## Exercise on crystals of space group R-3c: electron–phonon coupling constant, formation energy and c-axis phonon-limited resistivity at 300 K

For this exercise we calculated the electron–phonon coupling constant, formation energy and c-axis phonon-limited resistivity at 300 K of 6 crystals of space group R-3c with r2SCAN, using the unnamed plane-wave code, and collected the results in the table.

\begin{tabular}{lrrr}
\hline
crystal & electron–phonon coupling λ & formation energy (eV/atom) & c-axis phonon-limited resistivity at 300 K (μΩ cm) \\
\hline
Zr3C & 0.7 & -0.490 & 86.0 \\
Zr3N & 0.6 & -1.034 & 49.5 \\
TiAl5 & 0.5 & -0.222 & 53.7 \\
Al5Mo & 0.3 & -0.263 & 20.4 \\
Al5W & 0.3 & -0.171 & 20.6 \\
NbAl5 & 0.2 & -0.268 & 11.8 \\
\hline
\end{tabular}

Crystals with a higher c-axis phonon-limited resistivity at 300 K mostly have a larger electron–phonon coupling constant as well, although this is a tendency rather than a strict rule. TiAl5 and Zr3N go against this. The c-axis phonon-limited resistivity at 300 K is higher for TiAl5 (53.7 μΩ cm) than for Zr3N (49.5 μΩ cm), whereas the electron–phonon coupling constant of TiAl5, 0.5, is smaller than that of Zr3N, 0.6. Of the crystals in the table, Zr3C has the largest electron–phonon coupling constant, 0.7, and NbAl5 has the smallest, 0.2.